The table below lists the electron affinity and minimum direct gap of 11 sheets that contain oxygen, all calculated with HSE06 in VASP. The structures used here were not relaxed with the same method: they had been relaxed with PBE+D3(BJ) beforehand.

```
crystal,form,electron affinity (eV),minimum direct gap (eV)
Si3As2O9,single layer,1.059,6.791
NaBH4O4,single layer,1.084,6.244
MgZnH4O4,2 layers,1.128,4.074
ZrP2H2O6,2 layers,1.611,6.109
LaIO,single layer,2.415,4.830
Hg6Si2O7,single layer,3.154,3.271
Hg2SiO4,2 layers,3.596,4.531
NbIBrO,single layer,4.213,1.891
CuAuO4F2,2 layers,6.032,2.047
TaVO5,2 layers,6.326,3.700
V2O5,2 layers,6.444,3.672
```

Compare the minimum direct gap with the electron affinity: where the first is larger, the second is usually smaller. Compare V2O5 with NbIBrO. Although V2O5 has the larger minimum direct gap of the two (3.672 eV against 1.891 eV), its electron affinity of 6.444 eV is larger than the 4.213 eV of NbIBrO. A second exception is LaIO compared with MgZnH4O4: the minimum direct gap of LaIO is larger (4.830 eV against 4.074 eV), yet its electron affinity is larger (2.415 eV against 1.128 eV). The electron affinity ranges from 1.059 eV for Si3As2O9 to 6.444 eV for V2O5.